**Table of density, mean nearest-neighbour distance and band gap for crystals that contain calcium**

Below are 12 crystals that contain calcium with their density, mean nearest-neighbour distance and band gap. The values come from r2SCAN+D3(BJ)-ATM calculations in the unnamed plane-wave code.

```
crystal        structure  density (g/cm³)  mean nearest-neighbour distance (Å)  band gap (eV)
CaCdBr4             P2/m            4.241                               2.8151            3.7
Ca3Ag3As2P           P-6            5.612                               2.7753            0.0
CaCl2               R-3m            2.236                               2.7439            5.8
CaMg2ZnCd2Se6         Cm            4.288                               2.5571            2.1
Ca2NCl              R-3m            2.883                               2.5522            2.7
Sr2CaRu3O9        P4/mmm            6.110                               2.1129            0.0
BaCaTi2O6         P4/mmm            5.108                               2.0987            2.3
Sr2CaTi3O9        P4/mmm            4.764                               2.0938            2.3
SrCaZrTiO6         P-42c            4.838                               2.0880            3.2
CaAlAsO           P6_3mc            3.581                               2.0705            2.5
CaTiO3               R-3            3.761                               1.9571            4.2
CaCu2O3             Pmmn            4.967                               1.9246            0.0
```

The band gap tends to fall as the density rises. Compare CaCdBr4 with Ca2NCl: the density is 4.241 g/cm³ and 2.883 g/cm³ respectively, so CaCdBr4 has the higher density, yet its band gap is larger (3.7 eV against 2.7 eV). The tendency also fails for SrCaZrTiO6 and CaMg2ZnCd2Se6. Although SrCaZrTiO6 has the higher density of the two (4.838 g/cm³, against 4.288 g/cm³ for CaMg2ZnCd2Se6), its band gap is larger: 3.2 eV as opposed to 2.1 eV.